What follows are 11 crystals that contain rhenium with their minimum optical phonon frequency, formation energy, Young's modulus and bulk modulus. Every value comes from our own MACE-MPA-0 calculations in MACE 0.3.16.

| crystal | structure | min. optical phonon at Γ (cm⁻¹) | formation energy (eV/atom) | Young's modulus (GPa) | bulk modulus (GPa) |
|---|---|---|---|---|---|
| Sr2TiReO6 | Fm-3m | -73.80 | -2.738 | 198.62 | 170.5 |
| ReMoB2 | I4_1md | 90.10 | -0.320 | 418.04 | 385.3 |
| ScTaV2Re2 | Imm2 | 85.37 | -0.202 | 165.00 | 207.2 |
| HfTaZnRe | F-43m | 116.49 | -0.170 | 118.64 | 172.9 |
| Ir5Re3 | Pmm2 | 78.98 | -0.136 | 506.72 | 393.6 |
| Rh5Re3 | Pmm2 | 80.06 | -0.099 | 375.75 | 317.8 |
| Be4GaRe | F-43m | 165.29 | -0.075 | 201.21 | 231.0 |
| Ru5Re3 | Pmm2 | 86.14 | -0.040 | 460.98 | 357.8 |
| Fe3Ni2Re3 | Amm2 | 88.09 | 0.043 | 238.96 | 224.7 |
| CoRe6Mo | P-6m2 | 78.57 | 0.048 | 261.73 | 310.3 |
| Co5Re3 | Pmm2 | 64.55 | 0.099 | 266.61 | 258.5 |

- No crystal in the table has a bulk modulus above that of Ir5Re3 (393.6 GPa) or below that of Sr2TiReO6 (170.5 GPa).
- On the whole, the Young's modulus goes up as the bulk modulus goes up. Expect some exceptions.
- For ReMoB2 and Ru5Re3 the rule breaks down. The bulk modulus is 385.3 GPa for ReMoB2 and 357.8 GPa for Ru5Re3, while the Young's modulus is 418.04 GPa for ReMoB2 and 460.98 GPa for Ru5Re3, so the Young's modulus of ReMoB2 is lower.
- For Co5Re3 258.5 GPa, Rh5Re3 317.8 GPa, Ir5Re3 393.6 GPa, where one element steps down its group, the bulk modulus climbs steadily from one member to the next.

Phonon frequencies below zero in this table are imaginary frequencies. They mean the structure is not stable in this form, so do not treat it as a finished result.